The table lists 20 crystals of space group Fm-3m that contain oxygen with their lattice parameter a and bulk modulus. All values were calculated with MACE-MPA-0 in MACE.

```
crystal    a (Å)  bulk modulus (GPa)
BaCaZr2O6  8.418              155.72
Sr2HfPbO6  8.409              143.54
BaSrNb2O6  8.230              162.52
KYHf2O6    8.211              163.85
KLaSn2O6   8.184              144.19
Rb2TaNbO6  8.174              168.71
Sr2RuSnO6  8.111              144.86
Ba2AlSbO6  8.074              143.77
NaSr2BrO6  8.001               92.45
Na2TaNbO6  7.990              182.55
K2TaRuO6   7.972              166.06
Sr2TiReO6  7.961              170.48
Ca2MgOsO6  7.856              131.62
Ba2TiSiO6  7.843              186.50
Ca2GaOsO6  7.818              164.18
KScTi2O6   7.725              182.02
CaGe2PbO6  7.724              172.70
Cd2MoSiO6  7.640              196.42
LuAl2BiO6  7.481              198.73
LuYAl2O6   7.368              196.78
```

The lattice parameter a spans a range from 7.368 Å for LuYAl2O6 to 8.418 Å for BaCaZr2O6. On the whole, the lattice parameter a is smaller where the bulk modulus is higher. This is a tendency, not a law.

Compare KYHf2O6 and Ca2MgOsO6. The bulk modulus of KYHf2O6 is higher, at 163.85 GPa against 131.62 GPa. Yet its lattice parameter a is larger: 8.211 Å against 7.856 Å. On average, the lattice parameter a is 7.641 Å for the 3 crystals that contain aluminium, and 8.016 Å for the rest.